Calculated density of states near the Fermi level and Fermi velocity of crystals of space group R3m

The table below lists the density of states near the Fermi level and Fermi velocity of 6 crystals of space group R3m, as calculated with RPBE in VASP. The structures used here were obtained beforehand by relaxation with PBE. The mean atomic mass in the table is not a result of the calculations but follows from the formula.

| crystal | DOS within 0.2 eV of the Fermi level (states/eV per atom) | mean atomic mass (u) | mean Fermi velocity (×10⁵ m/s) |
|---|---|---|---|
| ZrHfCN | 0.246 | 73.93 | 8.384 |
| GeSn2C | 0.185 | 80.52 | 4.446 |
| ZrNbSiB | 0.372 | 55.76 | 3.885 |
| SiGe2Pb | 0.156 | 95.14 | 6.004 |
| ZrTiCS | 0.386 | 45.79 | 2.976 |
| MoSiC2 | 0.398 | 37.01 | 3.013 |

Without exception, the ranking of the crystals by mean atomic mass is the reverse of their ranking by density of states near the Fermi level. Of the crystals listed, MoSiC2 has the highest density of states near the Fermi level, at 0.398 states/eV per atom, and SiGe2Pb the lowest, at 0.156 states/eV per atom.